# Computed values for crystals that contain molybdenum: band gap and effective electron mass

We look at 9 crystals that contain molybdenum in this table. The columns hold the band gap and effective electron mass. Every value was calculated with VASP using r2SCAN. Keep in mind where the structures come from. They were relaxed earlier with r2SCAN+D3(BJ).

| crystal | band gap (eV) | electron mass (mₑ) |
|---|---|---|
| ZrMo2O8 (C2/m) | 3.322 | 1.01 |
| MoSe2 (P6_3/mmc) | 0.965 | 0.58 |
| Mo2TeSe2S (P2_1/m) | 0.949 | 0.67 |
| Mo2Se3S (Imm2) | 0.844 | 0.65 |
| WMoTeSe3 (C2/m) | 0.827 | 0.56 |
| MoTeSe (R3m) | 0.815 | 0.59 |
| WMoTeS3 (Cm) | 0.808 | 0.56 |
| MoTeSe (P6_3mc) | 0.785 | 0.55 |
| Mo4TeSe4S3 (P3m1) | 0.415 | 0.56 |

The effective electron mass and the band gap tend to rise together in this table. A crystal with a larger effective electron mass will most often have a larger band gap. A few may break the pattern. Not every pair follows the trend. For Mo2Se3S the effective electron mass is 0.65 mₑ and the band gap is 0.844 eV. For MoSe2 they are 0.58 mₑ and 0.965 eV. So Mo2Se3S has the larger effective electron mass, but its band gap is smaller. Split the table in two. The 6 crystals that contain tellurium have a mean band gap of 0.766 eV. The others have a mean of 1.710 eV.